## Films with (001) faces, with calculated density of states near the Fermi level and work function

This table holds calculated density of states near the Fermi level and work function for 8 films with (001) faces. The method was optB88-vdW, and the program SIESTA. The structures used were those relaxed previously with PBE, a separate method.

| crystal | crystal structure | film | DOS within 0.2 eV of the Fermi level (states/eV per atom) | work function (eV) |
|---|---|---|---|---|
| W5Mo2(001) | C2/m | 10.5 Å | 0.817 | 3.56 |
| MnCrAlSb(001) | P2_1 | 9.9 Å | 0.811 | 4.20 |
| Cd2Ni3Sn2(001) | C2/m | 9.8 Å | 0.713 | 4.21 |
| MoSiGe(001) | Cmcm | 7.0 Å | 0.702 | 4.26 |
| CoNiSiGe(001) | P2_1/m | 5.9 Å | 0.671 | 4.43 |
| ReTe2(001) | Pa-3 | 6.5 Å | 0.596 | 4.15 |
| HfN(001) | rock salt | 15.9 Å | 0.317 | 2.28 |
| GaAu(001) | Pnma | 12.9 Å | 0.315 | 4.38 |

Within this set, the work function gives no clear indication of the density of states near the Fermi level. MnCrAlSb(001) and ReTe2(001) have nearly the same work function (4.20 eV and 4.15 eV) but clearly different values of density of states near the Fermi level (0.811 states/eV per atom and 0.596 states/eV per atom). The density of states near the Fermi level ranges from 0.315 states/eV per atom for GaAu(001) to 0.817 states/eV per atom for W5Mo2(001).